# Crystals of three elements: effective electron mass and band gap

The table below contains 11 crystals of three elements. For each of them it gives the effective electron mass and band gap, which were calculated with LDA using CP2K. All crystal structures in this set come from an earlier relaxation with PBE.

| crystal | structure | electron mass (mₑ) | band gap (eV) |
|---|---|---|---|
| La3YO6 | R-3 | 0.48 | 3.783 |
| Si3Ge3N8 | R3 | 0.38 | 2.930 |
| Tl3ICl2 | P-6m2 | 0.25 | 1.869 |
| In2SeS | Pmn2_1 | 0.30 | 1.057 |
| YGa2N3 | P-3m1 | 0.26 | 0.927 |
| MgZn4O5 | I-4m2 | 0.17 | 0.887 |
| Mn2AsCl | P-6m2 | 2.21 | 0.658 |
| Sc5InN6 | C2/m | 0.43 | 0.568 |
| InCu7O4 | C2/m | 0.22 | 0.544 |
| AlIn5P6 | Pm | 0.05 | 0.521 |
| B3P2N | P3m1 | 0.41 | 0.513 |

The effective electron mass ranges from 0.05 mₑ for AlIn5P6 to 2.21 mₑ for Mn2AsCl. Knowing the band gap of a crystal in this set does not tell you much about its effective electron mass.